## Crystals of space group P3m1: computed band gap, effective electron mass and effective hole mass

The table below covers 6 crystals of space group P3m1. Its columns give the band gap, effective electron mass and effective hole mass. None of these values was measured. They come from PBE calculations in FLEUR MaX-R8.1. The crystal structures were relaxed beforehand with a different method, r2SCAN. The mean atomic mass is listed for comparison. It is worked out from the formula alone.

| crystal | band gap (eV) | mean atomic mass (u) | electron mass (mₑ) | hole mass (mₑ) |
|---|---|---|---|---|
| HfSiC2 | 1.247 | 57.65 | 0.35 | 0.926 |
| ZrSiC2 | 0.888 | 35.83 | 0.25 | 0.377 |
| GaAlAs2 | 0.991 | 61.64 | 0.08 | 0.173 |
| ScInN2 | 1.170 | 46.95 | 0.56 | 0.420 |
| GaB2PN2 | 0.795 | 25.06 | 0.42 | 0.387 |
| LaScO3 | 3.536 | 46.37 | 1.08 | 2.043 |

The effective hole mass spans a range from 0.173 mₑ for GaAlAs2 to 2.043 mₑ for LaScO3. Compare the effective hole mass with the effective electron mass. On the whole, a larger effective hole mass comes with a larger effective electron mass. The tendency does not always hold. For HfSiC2 the effective hole mass is 0.926 mₑ, for ScInN2 it is 0.420 mₑ. The effective electron mass of HfSiC2 is 0.35 mₑ, which is smaller than the 0.56 mₑ of ScInN2.